**Ionisation energy, electron affinity and band gap of films that contain cadmium from calculation**

Below are 12 films that contain cadmium. Their ionisation energy, electron affinity and band gap come from PBEsol calculations carried out in GPAW. A relaxation with PBE preceded these calculations and fixed the structures.

```
crystal             crystal structure                     film  ionisation energy (eV)  electron affinity (eV)  band gap (eV)
CdF2(111)                    fluorite                   12.7 Å                   8.301                     5.4          2.917
Cd3Hg3Te2S4(11-20)                  –    7 Å, S at the surface                   5.638                     5.0          0.603
CdSiAs2(110)                    I-42d                    6.3 Å                   5.139                     4.7          0.447
Cd2Hg2SeS3(11-20)                P3m1                   10.7 Å                   5.640                     4.4          1.204
Cd4Te3Se(010)                      Cm                   11.5 Å                   5.466                     4.2          1.296
MgCd2Te2Se(11-20)                P3m1                    9.1 Å                   5.643                     4.1          1.512
ZnCdSe2(11-20)                   P3m1                    6.3 Å                   5.900                     4.1          1.835
ZnCdSeS(11-20)                   P3m1                    6.1 Å                   5.975                     4.0          1.941
MgCd3Te2Se2(11-20)               P3m1                    9.0 Å                   5.631                     4.0          1.608
MgCdSe2(11-20)                   P3m1                    4.3 Å                   6.225                     3.7          2.554
SrCd2P2(0001)                       –  15 Å, Cd at the surface                   4.284                     3.7          0.619
Zn2CdTe3(11-20)                  P3m1                    6.7 Å                   5.319                     3.7          1.669
```

The highest ionisation energy belongs to CdF2(111), at 8.301 eV. The lowest belongs to SrCd2P2(0001), at 4.284 eV. Crystals with a larger band gap mostly have a higher ionisation energy as well. The tendency does not hold for Zn2CdTe3(11-20) and Cd2Hg2SeS3(11-20). Although Zn2CdTe3(11-20) has the larger band gap, 1.669 eV compared with 1.204 eV, its ionisation energy of 5.319 eV is lower than the 5.640 eV of Cd2Hg2SeS3(11-20).